Maximum atomic spin moment and volume per atom across a set of crystals that contain tantalum

The table below lists the maximum atomic spin moment and volume per atom of 9 crystals that contain tantalum. All values were calculated with PBE in Quantum ESPRESSO 7.5.

```
crystal      structure  max. spin moment of an atom (μB)  volume per atom (Å³)
TaRuC2          P4/mmm                              0.42                10.706
TaCo2Cu         P4/mmm                              0.17                12.662
TaNb2VO8          Cmmm                              1.61                11.630
Ti2TaN3          P-6m2                              0.32                10.247
TaV2MoO6            R3                              1.18                10.578
Ti2TaCo3Ge3       Amm2                              0.53                13.890
TaNbCo2         P4/mmm                              1.50                14.577
Ta5CrC6           Cmmm                              1.97                10.945
HfTiTa2O8         Cmm2                              0.75                12.026
```

No clear tendency links the volume per atom to the maximum atomic spin moment in these results. If the table is split, the 3 crystals that contain cobalt give a mean volume per atom of 13.710 Å³, and the remaining crystals give 11.022 Å³.